# Substitution energy, maximum gap near the Fermi level and distance to the site's neighbours across silver-doped crystals

Using Quantum ESPRESSO 7.5 with PBEsol, we calculated the substitution energy, maximum gap near the Fermi level and distance to the site's neighbours of 10 silver-doped crystals. The table summarises these values.

| crystal | crystal structure | defect | substitution energy (eV) | max. gap near the Fermi level (eV) | mean distance to neighbours (Å) |
|---|---|---|---|---|---|
| Sr2ZnN2 | I4/mmm | Ag-doped, cell of 25 atoms | 1.39 | 0.80 | 2.026 |
| RbNaH2O2 | Pm | Ag-doped, cell of 36 atoms | 1.88 | 2.54 | 2.161 |
| Na2Ta4O11 | R-3c | Ag-doped, cell of 34 atoms | 3.53 | 2.95 | 2.627 |
| NaF | rock salt | Ag-doped, cell of 32 atoms | 3.80 | 3.15 | 2.415 |
| MgZnO2 | Pmn2_1 | Ag-doped, +1% biaxial strain in the (001) plane, cell of 32 atoms | 3.95 | 1.28 | 2.204 |
| SrMgSe2 | R-3m | Ag-doped, −1.5% biaxial strain in the (0001) plane, cell of 28 atoms | 4.52 | 1.96 | 2.891 |
| SrCdF4 | R-3m | Ag-doped, cell of 24 atoms | 8.97 | 2.35 | 2.406 |
| SrF2 | fluorite | Ag-doped, cell of 24 atoms | 9.36 | 4.57 | 2.420 |
| Si3SnO8 | Pmmm | Ag-doped, cell of 36 atoms | 10.31 | 1.34 | 2.009 |
| Si3GeO8 | Immm | Ag-doped, cell of 36 atoms | 10.46 | 2.12 | 1.987 |

For the substitution energy, the two extremes are Ag-doped Si3GeO8, at 10.46 eV, and Ag-doped Sr2ZnN2, at 1.39 eV. The distance to the site's neighbours does not follow the substitution energy in any clear way across this table. The 3 crystals that contain sodium have a mean substitution energy of 3.07 eV, while the others have a mean of 6.99 eV. For these energies, the defects are neutral and the pure elements serve as the source and sink of atoms.